### Calculated minimum direct gap, ionisation energy and electron affinity of films with (11-20) faces

The minimum direct gap, ionisation energy and electron affinity of 8 films with (11-20) faces were calculated with HSEsol in VASP 6.6.1, and the results are collected in the following table. Prior to these calculations, all structures were relaxed with PBE.

```
crystal	crystal structure	film	minimum direct gap (eV)	ionisation energy (eV)	electron affinity (eV)
MgZnO2(11-20)	R3m	4.9 Å	3.700	6.7	3.122
In2SbAs(11-20)	P3m1	4.5 Å	2.150	5.6	3.458
Al2AsP(11-20)	P3m1	7.9 Å	2.468	6.2	3.691
AlIn2AsP2(11-20)	P3m1	8.3 Å	2.067	5.8	3.793
Lu2Sc2BiSb2As(11-20)	–	9 Å, As at the surface	1.016	4.4	3.835
Ge2SnTeSe2(11-20)	P3m1	8.3 Å	1.284	5.3	4.072
InN(11-20)	wurtzite	3.6 Å	2.125	6.2	4.253
HgSnPN(11-20)	P3m1	7.9 Å	1.353	5.7	4.477
```

Ionisation energy and minimum direct gap are positively correlated in this set: crystals whose ionisation energy is higher mostly have a larger minimum direct gap. Compared with In2SbAs(11-20), AlIn2AsP2(11-20) combines a higher ionisation energy (5.8 eV versus 5.6 eV) with a smaller minimum direct gap (2.067 eV versus 2.150 eV), contrary to the tendency stated above. MgZnO2(11-20) and Lu2Sc2BiSb2As(11-20) mark the two ends of the ionisation energy range, at 6.7 eV and 4.4 eV respectively.